### Density and degree of spin polarisation near the Fermi level for crystals that contain silver

This table holds density and degree of spin polarisation near the Fermi level of 10 crystals that contain silver, all worked out by calculation in VASP with PBE.

```json
[
  {"crystal": "Al5CoAg2 (P-3m1)", "density (g/cm³)": 5.422, "degree of spin polarisation (%)": 4},
  {"crystal": "Mn2Al4NiAg (Pmmm)", "density (g/cm³)": 5.839, "degree of spin polarisation (%)": 18},
  {"crystal": "Al4CoNi2Ag (Pmmm)", "density (g/cm³)": 6.232, "degree of spin polarisation (%)": 16},
  {"crystal": "CoAgC2 (Amm2)", "density (g/cm³)": 7.274, "degree of spin polarisation (%)": 49},
  {"crystal": "AlCo2Ag2As (P3m1)", "density (g/cm³)": 7.846, "degree of spin polarisation (%)": 11},
  {"crystal": "CoCu2Ag (C2/m)", "density (g/cm³)": 9.178, "degree of spin polarisation (%)": 61},
  {"crystal": "LiNd2AgBi4 (P-4m2)", "density (g/cm³)": 9.189, "degree of spin polarisation (%)": 66},
  {"crystal": "CoAg2Sn (Pmm2)", "density (g/cm³)": 9.335, "degree of spin polarisation (%)": 56},
  {"crystal": "NiAg2Pt (P3m1)", "density (g/cm³)": 12.512, "degree of spin polarisation (%)": 60},
  {"crystal": "Cd3CoAgPt3 (P4mm)", "density (g/cm³)": 13.210, "degree of spin polarisation (%)": 50}
]
```

The tendency is for the density to be higher in crystals whose degree of spin polarisation near the Fermi level is higher. CoCu2Ag and Cd3CoAgPt3 are an exception. The degree of spin polarisation near the Fermi level of CoCu2Ag, 61 %, exceeds that of Cd3CoAgPt3, 50 %, yet the density of CoCu2Ag is lower: 9.178 g/cm³ against 13.210 g/cm³.